Crystals that contain nitrogen, calculated density and volume per atom

The table below lists the density and volume per atom of 10 crystals that contain nitrogen, calculated at the GFN1-xTB level with tblite. The mean atomic mass is derived from the formula, not from the calculations.

```
crystal          density (g/cm³)  mean atomic mass (u)  volume per atom (Å³)
BN (P6_3/mmc)              2.242                 12.41                 9.190
GaB3PN3 (Pmm2)             3.029                 21.89                12.004
AlB3AsN3 (Cm)              3.497                 22.04                10.467
B5As2N3 (Imm2)             4.754                 24.59                 8.589
Ti3CN2 (I4/mmm)            5.396                 30.60                 9.418
V4C3N (Pm-3m)              6.089                 31.73                 8.652
VN (rock salt)             6.475                 32.47                 8.328
Al3GaAs3N (Cm)             4.243                 48.68                19.051
ScGa2In3N6 (Cm)            6.433                 51.08                13.183
GaIn6As6N (R3m)            5.620                 87.30                25.795
```

A higher density tends to go with a higher mean atomic mass, although not in every case. This does not hold for every pair. VN has the higher density (6.475 g/cm³ against 5.620 g/cm³ for GaIn6As6N), yet its mean atomic mass is lower: 32.47 u against 87.30 u. GaIn6As6N is the less dense of the two despite its heavier atoms, because they take up more room: 25.795 Å³ per atom against 8.328 Å³ for VN. For the 4 entries that contain boron, the mean density is 3.380 g/cm³. The remaining entries have a mean of 5.709 g/cm³.